Each row is one of 7 crystals of space group Pna2_1 that contain nitrogen. The columns give lattice parameter b, mean nearest-neighbour distance and lattice parameter c. Every value was calculated with r2SCAN, using VASP.

```
crystal   b (Å)  mean nearest-neighbour distance (Å)   c (Å)
GaInN2   6.7496                               2.0011  5.4534
InAlN2   6.6468                               1.9535  5.3615
ScAlN2   6.7633                               1.9339  4.9972
ZnGeN2   6.4343                               1.9001  5.1931
MnSiN2   6.4510                               1.8283  5.0753
MgSiN2   6.4472                               1.8212  4.9819
BeSiN2   5.7459                               1.7427  4.6761
```

The lattice parameter b and the mean nearest-neighbour distance tend to rise together. Crystals with a larger lattice parameter b mostly have a larger mean nearest-neighbour distance. Not every pair fits. For ScAlN2, the lattice parameter b is 6.7633 Å, larger than the 6.7496 Å of GaInN2. Its mean nearest-neighbour distance of 1.9339 Å is smaller than the 2.0011 Å of GaInN2.